## Basal-plane product of resistivity and mean free path and density of states near the Fermi level of crystals of space group P4/mmm that contain nickel

Here we look at 8 crystals of space group P4/mmm that contain nickel. Their basal-plane product of resistivity and mean free path and density of states near the Fermi level were calculated in the unnamed code with r2SCAN, and the table below shows the results.

| crystal | basal-plane product of resistivity and mean free path (×10⁻¹⁶ Ω m²) | DOS within 0.2 eV of the Fermi level (states/eV per atom) |
|---|---|---|
| Al3NiAg2 | 13.77 | 0.2 |
| Ti3Ni2Mo | 7.35 | 1.1 |
| In4NiPd | 9.11 | 0.4 |
| Al2Ni3Cu | 7.68 | 0.5 |
| Zn3Ni | 8.48 | 0.4 |
| Al3NiCu2 | 12.25 | 0.2 |
| AlNiCu2 | 7.50 | 0.4 |
| ZnNi | 13.64 | 0.3 |

As for the basal-plane product of resistivity and mean free path, the two ends of the range are marked by Al3NiAg2 with 13.77 ×10⁻¹⁶ Ω m² and by Ti3Ni2Mo with 7.35 ×10⁻¹⁶ Ω m². As a rule, though not without exceptions, the crystals whose density of states near the Fermi level is higher are those whose basal-plane product of resistivity and mean free path is smaller. You can see an exception in Al2Ni3Cu and AlNiCu2: Al2Ni3Cu has the higher density of states near the Fermi level of the two, 0.5 states/eV per atom compared with 0.4 states/eV per atom, and still its basal-plane product of resistivity and mean free path (7.68 ×10⁻¹⁶ Ω m²) is larger than that of AlNiCu2 (7.50 ×10⁻¹⁶ Ω m²).